**Crystals of space group Cm and their band gap and effective electron mass**

Below are 8 crystals of space group Cm. Their band gap and effective electron mass were calculated with PBEsol+D3. The program was SIESTA. The structures used here come from an earlier relaxation with PBE. The column with the mean atomic mass needs no calculation. The formula determines it.

```
crystal	mean atomic mass (u)	band gap (eV)	electron mass (mₑ)
Al3Ga2Sb5	82.92	0.581	0.04
Al2B4P5N	22.17	0.896	0.38
Al2Ga2P3N	37.54	0.915	0.20
Na2Bi2TeS3	85.97	1.102	0.21
Al4In2As5P	61.93	1.167	0.08
AlGa3O6	33.21	2.279	0.25
SiGeSN2	32.16	2.796	0.52
Si2Ge2SN4O	30.55	3.266	0.50
```

As a rule, a higher mean atomic mass goes with a smaller effective electron mass in this table. Compare Na2Bi2TeS3 with Al4In2As5P. Na2Bi2TeS3 has a mean atomic mass of 85.97 u, Al4In2As5P one of 61.93 u. Still, Na2Bi2TeS3 has a larger effective electron mass, with 0.21 mₑ against 0.08 mₑ. Take the 4 crystals that contain nitrogen. Their effective electron masses average 0.40 mₑ. The remaining crystals average 0.14 mₑ.